Calculated formation energy, volume per atom and density of crystals of space group Pmmn

For 10 crystals of space group Pmmn, I calculated the formation energy, volume per atom and density with PET-OMAD-S in UPET. The results are in the table below. The mean atomic mass follows from the formula alone and was not calculated.

```
crystal,formation energy (eV/atom),volume per atom (Å³),mean atomic mass (u),density (g/cm³)
CdSnSbBr,-0.264,27.265,108,6.6
ScTaCdAs,-0.217,19.964,103,8.6
Ag3Sn,-0.047,18.099,111,10.1
ZrTiGe2,-0.609,17.209,71,6.9
Al2AsP,-0.299,16.950,40,3.9
Al4CuIr,-0.393,16.282,61,6.2
ZrTiSi2,-0.632,16.220,49,5.0
ZrTiC2,-0.868,11.343,41,6.0
OsB2,-0.230,9.041,71,13.0
Al2RuN3,-0.674,8.713,33,6.3
```

- The density ranges from 3.9 g/cm³ for Al2AsP to 13.0 g/cm³ for OsB2.
- There is a general tendency for the mean atomic mass to be higher where the density is higher.
- An exception can be seen in Al2RuN3, whose density (6.3 g/cm³) is higher than that of ZrTiSi2 (5.0 g/cm³), while its mean atomic mass (33 u) is lower than that of ZrTiSi2 (49 u).
- One might expect ZrTiSi2 to be denser than Al2RuN3, since its atoms are heavier. They are, however, spread over more room (16.220 Å³ per atom against 8.713 Å³), and this accounts for its lower density.
- Taking separately the 3 crystals that contain aluminium, I find a mean density of 5.5 g/cm³, compared with 8.0 g/cm³ for the other crystals.
- For ZrTiC2 6.0 g/cm³, ZrTiSi2 5.0 g/cm³, ZrTiGe2 6.9 g/cm³, in which one element is replaced by the next one down its group, the density follows no consistent direction.